Table of distance to the site's neighbours, gap between filled and empty levels and change in volume per atom for point defects in crystals that contain oxygen

The table lists distance to the site's neighbours, gap between filled and empty levels and change in volume per atom for 12 point defects in crystals that contain oxygen. All values are calculated with r2SCAN in the unnamed code.

| crystal | crystal structure | defect | mean distance to neighbours (Å) | gap between filled and empty levels (eV) | change in volume (%) |
|---|---|---|---|---|---|
| LaN3O6 | R3m | Sr-doped, cell of 50 atoms | 2.6582 | 0.00 | 0.69 |
| SrO2 | Cmcm | 6.25% Ba | 2.6439 | 3.00 | 1.33 |
| MgO | rock salt | 12.5% Au | 2.2786 | 0.47 | 7.55 |
| SnO2 | Pbcn | 12.5% F | 2.2484 | 0.00 | 6.14 |
| Cu2O | Pn-3m | Mo-doped, cell of 48 atoms | 2.0929 | 0.27 | 1.33 |
| ZrO2 | rutile | Hf-doped, cell of 24 atoms | 2.0924 | 4.17 | -0.30 |
| GeO2 | P4_2/mnm | Pb-doped, cell of 24 atoms | 2.0876 | 1.73 | 6.10 |
| Ba2ZrSnO6 | Fm-3m | Nb-doped, cell of 40 atoms | 2.0510 | 0.00 | -0.10 |
| YTaO4 | P2/c | Mo-doped, cell of 24 atoms | 2.0139 | 0.69 | -0.39 |
| Nb2O5 | C2/c | 5% V | 1.9295 | 2.57 | -0.69 |
| Ta2O5 | Pmmn | 12.5% V | 1.9163 | 1.90 | -1.70 |
| BaNiO2 | Cmcm | Fe-doped, cell of 32 atoms | 1.8605 | 0.00 | 0.29 |

- The largest change in volume per atom belongs to MgO with 12.5% Au at 7.55 %, the smallest change in volume per atom to Ta2O5 with 12.5% V at -1.70 %.
- On the whole, the larger the distance to the site's neighbours, the larger the change in volume per atom.
- Sr-doped LaN3O6 and SnO2 with 12.5% F go against this. Sr-doped LaN3O6 has the larger distance to the site's neighbours (2.6582 Å against 2.2484 Å) but a smaller change in volume per atom (0.69 % against 6.14 %).
- For Mo-doped Cu2O and Pb-doped GeO2, distance to the site's neighbours is nearly equal at 2.0929 Å and 2.0876 Å, yet change in volume per atom is 1.33 % and 6.10 %.